Calculations with PBEsol in VASP yield the band gap and volume per atom of 9 crystals of space group C222_1, which the table collects.

| crystal | band gap (eV) | volume per atom (Å³) |
|---|---|---|
| AlIn2B2Sb5 | 0.000 | 26.1 |
| Lu3TaO7 | 3.264 | 12.7 |
| Na2ZnGeO4 | 2.602 | 13.5 |
| Na2ZnSnO4 | 1.700 | 15.0 |
| BaTiO3 | 1.980 | 13.0 |
| Na2ZnSiO4 | 3.158 | 12.8 |
| Na2ZnPbO4 | 0.820 | 15.7 |
| Ga2InSb3 | 0.000 | 30.5 |
| Al2GaP3 | 1.464 | 20.4 |

On the whole, a larger band gap goes with a smaller volume per atom. The tendency does not hold for Na2ZnGeO4 and BaTiO3. Although Na2ZnGeO4 has a larger band gap (2.602 eV, compared with 1.980 eV), its volume per atom is larger: 13.5 Å³ against 13.0 Å³. A mean band gap of 2.254 eV is found for the 6 crystals that contain oxygen, compared with 0.488 eV for the rest. The series Na2ZnSiO4 3.158 eV, Na2ZnGeO4 2.602 eV, Na2ZnSnO4 1.700 eV, Na2ZnPbO4 0.820 eV replaces one element by the next one down its group, and each replacement lowers the band gap.

Calculations with PBEsol generally yield band gaps smaller than the measured ones.